### Films that contain selenium: ionisation energy and band gap

The table below gives calculated values of the ionisation energy and band gap for 9 films that contain selenium. All calculations used PBEsol as implemented in VASP 6.6.1.

| crystal | crystal structure | film | ionisation energy (eV) | band gap (eV) |
|---|---|---|---|---|
| MgZnSe2(10-10) | P6_3mc | 10.6 Å | 6.090 | 1.44 |
| Cd2SeS(110) | – | 9 Å, S at the surface | 5.854 | 1.37 |
| GaAgTeSe(11-20) | P3m1 | 7.7 Å | 5.385 | 1.04 |
| SrMgSe2(110) | P4/mmm | 14.8 Å | 4.444 | 0.97 |
| Sn2SeS(100) | Pmn2_1 | 8.2 Å | 5.118 | 0.96 |
| Ga10Hg5Se6S4(010) | – | 9 Å, S at the surface | 5.107 | 0.92 |
| Pb6SeS5(10-10) | P-3m1 | 3.6 Å | 4.545 | 0.83 |
| Al6SeC3S2(10-10) | P31m | 5.2 Å | 4.553 | 0.80 |
| KVSe2(001) | C2/c | 7.8 Å | 4.053 | 0.27 |

MgZnSe2(10-10) shows the largest band gap in the set, 1.44 eV, and KVSe2(001) the smallest, 0.27 eV. With few exceptions, the band gap is larger where the ionisation energy is higher. For Ga10Hg5Se6S4(010) and SrMgSe2(110), the trend does not hold: the ionisation energy is 5.107 eV for Ga10Hg5Se6S4(010) and 4.444 eV for SrMgSe2(110), whereas the band gap is 0.92 eV and 0.97 eV, respectively, so the band gap of Ga10Hg5Se6S4(010) is smaller.